### Volume per atom and minimum direct gap computed for crystals of space group R-3m

The table lists the volume per atom and minimum direct gap of 14 crystals of space group R-3m. All values were calculated with r2SCAN+D3(BJ) in GPAW 26.7.0.

```
crystal   volume per atom (Å³)  minimum direct gap (eV)
LiHF2                    8.312                    9.325
ScHO2                    9.931                    4.966
NaHF2                   11.485                    7.950
NaBiF4                  14.684                    4.981
SiP                     20.306                    2.266
GaS                     21.693                    2.067
In2S3                   22.255                    1.399
NaBiS2                  23.349                    1.898
Sb2S3                   24.111                    0.526
ZnBr2                   25.074                    3.850
HfSe2                   25.804                    1.748
Bi2S3                   26.047                    0.973
HgBr2                   29.928                    2.237
Bi2TeSe2                30.706                    0.979
```

The minimum direct gap ranges from 0.526 eV for Sb2S3 to 9.325 eV for LiHF2. In most cases, a larger minimum direct gap goes with a smaller volume per atom. HgBr2 runs against this tendency when compared with In2S3. Its minimum direct gap is larger, with 2.237 eV as opposed to 1.399 eV. Its volume per atom, however, is larger, with 29.928 Å³ as opposed to 22.255 Å³. A similar minimum direct gap does not imply a similar volume per atom. SiP and HgBr2 have minimum direct gaps of 2.266 eV and 2.237 eV but volumes per atom of 20.306 Å³ and 29.928 Å³.